The maximum atomic spin moment and maximum gap near the Fermi level shown here were obtained from r2SCAN+rVV10 calculations in the unnamed plane-wave code for 9 point defects in crystals that contain nickel. The atomic positions and cell shapes came from an earlier relaxation with r2SCAN.

```
crystal      crystal structure                                             defect  max. spin moment of an atom (μB)  max. gap near the Fermi level (eV)
BaNi2As2O8                 R-3                         In-doped, cell of 52 atoms                             1.675                               2.299
CsRbNi2Cl6               P-6m2                   F interstitial, cell of 31 atoms                             1.588                               1.385
MnNiO3                     R-3                   O interstitial, cell of 41 atoms                             2.424                               1.532
Sr2NiTeO6                 I4/m                         La-doped, cell of 50 atoms                             1.576                               1.585
Na2NiO2                   Immm                Na-on-Ni antisite, cell of 35 atoms                             0.208                               1.320
GeNi2O4                 spinel                         Sb-doped, cell of 28 atoms                             1.652                               1.053
NiSbO3                      R3  Sb-on-Ni antisite (site 1 of 2), cell of 40 atoms                             1.578                               1.437
NiMoO4                    P2/c                          N-doped, cell of 24 atoms                             1.602                               0.728
Rb4Ni3Pd3S8                 C2                         Cr-doped, cell of 36 atoms                             3.219                               0.706
```

In-doped BaNi2As2O8 had the largest maximum gap near the Fermi level of all the crystals, 2.299 eV, whereas the maximum gap near the Fermi level of Cr-doped Rb4Ni3Pd3S8 was the smallest, 0.706 eV. Across the table, the maximum gap near the Fermi level did not follow the maximum atomic spin moment in any clear way.